Results for films with (11-20) faces: electron affinity, band gap and ionisation energy

Below you find the electron affinity, band gap and ionisation energy for 14 films with (11-20) faces. The numbers are calculated values. We used PBEsol in the unnamed plane-wave code.

```
crystal           crystal structure             film  electron affinity (eV)  band gap (eV)  ionisation energy (eV)
Li5NCl2(11-20)                 R-3m            3.6 Å                   1.917            1.1                     3.0
K2ZnCdBi2(11-20)              P-6m2            9.6 Å                   3.228            0.6                     3.9
Mn3Cd2Te5(11-20)                R3m            4.5 Å                   4.239            0.4                     4.6
Sn(11-20)                       R-3  7.0 Å, H-capped                   3.998            0.7                     4.7
Si(11-20)                  P6_3/mmc  7.7 Å, H-capped                   3.300            1.6                     4.9
Ge3Sn(11-20)                   P3m1  6.2 Å, H-capped                   3.226            1.7                     4.9
Si3Ge(11-20)                    R3m  3.9 Å, H-capped                   2.970            2.0                     5.0
Al5SbAs3P(11-20)                R3m            8.1 Å                   4.352            0.9                     5.2
CuAgI2(11-20)                  P3m1            6.5 Å                   3.427            1.9                     5.4
InBiO3(11-20)                   R3c           11.7 Å                   3.774            2.1                     5.9
Na3I2Br(11-20)                P-6m2            6.5 Å                   2.384            3.5                     5.9
ZnS(11-20)                      R3m            3.8 Å                   3.172            3.0                     6.1
KBrO3(11-20)                    R3m            5.9 Å                   2.134            4.5                     6.6
NaBiO3(11-20)                   R-3           11.2 Å                   5.993            0.9                     6.9
```

The ionisation energy spans a range from 3.0 eV for Li5NCl2(11-20) to 6.9 eV for NaBiO3(11-20). Crystals with a larger band gap tend to have a higher ionisation energy as well. Si3Ge(11-20) and NaBiO3(11-20) break the pattern. Si3Ge(11-20) has the larger band gap, at 2.0 eV against 0.9 eV. Its ionisation energy, 5.0 eV, is lower than the 6.9 eV of NaBiO3(11-20). Li5NCl2(11-20) against Sn(11-20) breaks the tendency too. The band gap is 1.1 eV for Li5NCl2(11-20) and 0.7 eV for Sn(11-20), so Li5NCl2(11-20) has the larger band gap. Even so, Li5NCl2(11-20) has the lower ionisation energy, with 3.0 eV against 4.7 eV.